Formation energies in crystals that contain titanium

Below are formation energies for 17 crystals that contain titanium. The values come from PBE calculations run in CP2K. Unlike the other columns, the mean atomic mass needs no calculation. The formula fixes it.

| crystal | structure | mean atomic mass (u) | formation energy (eV/atom) |
|---|---|---|---|
| TiMoSnC | Pmm2 | 69 | 0.7644 |
| TiTaAlRu | P4mm | 89 | -0.3275 |
| ZrTiSi2 | Pmn2_1 | 49 | -0.8408 |
| Sr3TiMoO8 | R3m | 41 | -2.7731 |
| TiTaNb2 | Pmmm | 104 | 0.0362 |
| Sr3TiMoO7 | I4mm | 43 | -2.7820 |
| TiVMoSi6 | P2 | 40 | -0.5135 |
| Ti2VSi6 | Fmmm | 35 | -0.3444 |
| ZrTiPdSi3 | Amm2 | 55 | -0.5265 |
| ZrTi2O6 | C2 | 31 | -3.0523 |
| ZrTiO4 | Pc | 34 | -3.2128 |
| TiTa2Si4Ge2 | C2 | 74 | -0.4352 |
| TiVC2 | P4/mmm | 31 | -0.6899 |
| TiTa3Si6Ge2 | C2 | 75 | -0.3695 |
| MgTiHg6 | P-6m2 | 159 | 0.0299 |
| TiNiSi2Ge2 | C2 | 51 | -0.0668 |
| TiIrSi2 | P2_1/m | 74 | -0.5768 |

As a rule, where the mean atomic mass is higher, the formation energy is higher too. TiIrSi2 and Ti2VSi6 go against this. TiIrSi2 has the higher mean atomic mass (74 u against 35 u), yet its formation energy is lower: -0.5768 eV/atom against -0.3444 eV/atom.

Likewise, TiTaAlRu does not follow the rule when set against TiMoSnC. Its mean atomic mass is higher (89 u against 69 u), but its formation energy is lower (-0.3275 eV/atom against 0.7644 eV/atom). TiMoSnC has the highest formation energy in the table, 0.7644 eV/atom. ZrTiO4 has the lowest, -3.2128 eV/atom.